# Densities of states near the Fermi level, computed for crystals of space group P4/nmm

Values of densities of states near the Fermi level for 12 crystals of space group P4/nmm are given below. They were computed with FLEUR MaX-R8.1 using LDA. Input structures: relaxed with PBE+D3(BJ). Mean atomic mass is derived from the formula, not from the calculations.

| crystal | mean atomic mass (u) | DOS within 0.2 eV of the Fermi level (states/eV per atom) |
|---|---|---|
| InBi | 161.90 | 0.26 |
| SiSnTe | 91.46 | 0.43 |
| PtSO | 81.05 | 0.56 |
| In2BiF | 114.40 | 0.27 |
| NiSe | 68.83 | 1.04 |
| Bi2Te | 181.85 | 0.61 |
| HfSiTe | 111.39 | 0.18 |
| Sb2Se | 107.50 | 0.44 |
| PbSO | 85.09 | 0.74 |
| SnSO | 55.59 | 0.47 |
| SnO | 67.35 | 0.04 |
| Sb2Te | 123.71 | 0.52 |

Density of states near the Fermi level ranges from 0.04 states/eV per atom for SnO to 1.04 states/eV per atom for NiSe. Density of states near the Fermi level and mean atomic mass show no clear relation in this table.